For this exercise, 8 crystals that contain tellurium were calculated with PBE in GPAW 26.7.0 with local orbitals, and the table gives their band gaps. The atomic positions and cell shapes come from an earlier relaxation with PBEsol. The mean atomic mass is taken from the formula, not computed in the calculations.

```
crystal        structure  band gap (eV)  mean atomic mass (u)
Zn4TeSe3              Cm          0.962                    78
Cd2TeSe            P-4m2          0.552                   108
HgTe         zinc blende          0.000                   164
TiTe2              Fd-3m          0.000                   101
SnPb3TeSe2S         Pmm2          0.000                   132
GeSb2Te4           I-4m2          0.000                   118
Be2TeS             P-4m2          3.028                    44
Be4TeS3            P-43m          3.071                    32
```

Here the mean atomic mass and the band gap tend to move in opposite directions. Not every pair follows this. Although Cd2TeSe has a higher mean atomic mass than TiTe2 (108 u against 101 u), its band gap is larger (0.552 eV against 0.000 eV). Of the crystals in the table, 3 contain sulfur. Their mean band gap is 2.033 eV, compared with 0.303 eV for all the others. As a rule, PBE underestimates band gaps compared with measurement.